**Mean nearest-neighbour distance, density and minimum direct gap across crystals that contain oxygen**

Below are mean nearest-neighbour distance, density and minimum direct gap of 11 crystals that contain oxygen. None of the values is measured. They were computed in the unnamed plane-wave code with r2SCAN. The mean atomic mass column needs no calculation. The formula alone fixes it.

| crystal | structure | mean nearest-neighbour distance (Å) | density (g/cm³) | minimum direct gap (eV) | mean atomic mass (u) |
|---|---|---|---|---|---|
| BaTa2Al2Pb3O12 | I4mm | 2.096 | 9.2 | 2.097 | 68.3 |
| ZnAu2O4 | I4_1/amd | 1.965 | 8.8 | 1.757 | 74.8 |
| Zr3SnO8 | Pm-3m | 2.198 | 6.6 | 1.044 | 43.4 |
| W3MoO12 | P4mm | 1.810 | 6.2 | 0.482 | 52.5 |
| LuMg2TaO6 | P4/mmm | 2.108 | 6.2 | 0.469 | 50.1 |
| Mg2Sb3AsO12 | Cmm2 | 1.933 | 5.8 | 1.851 | 37.8 |
| LaPO4 | I4_1/amd | 1.701 | 4.7 | 5.487 | 39.0 |
| CaNiO2 | Cmcm | 1.994 | 4.4 | 0.963 | 32.7 |
| Mg4TiSiO8 | F-43m | 1.831 | 3.6 | 5.159 | 21.5 |
| CO2 | C222_1 | 1.379 | 3.1 | 7.878 | 14.7 |
| Si2CO6 | C2 | 1.481 | 3.0 | 7.286 | 18.2 |

Sorting by mean nearest-neighbour distance roughly reverses the order by minimum direct gap. The crystals with a larger mean nearest-neighbour distance mostly show a smaller minimum direct gap. Not every pair fits. For BaTa2Al2Pb3O12, the mean nearest-neighbour distance is 2.096 Å, larger than the 1.810 Å of W3MoO12. Its minimum direct gap of 2.097 eV is larger than the 0.482 eV of W3MoO12. For minimum direct gap, CO2 leads with 7.878 eV. LuMg2TaO6 comes last with 0.469 eV.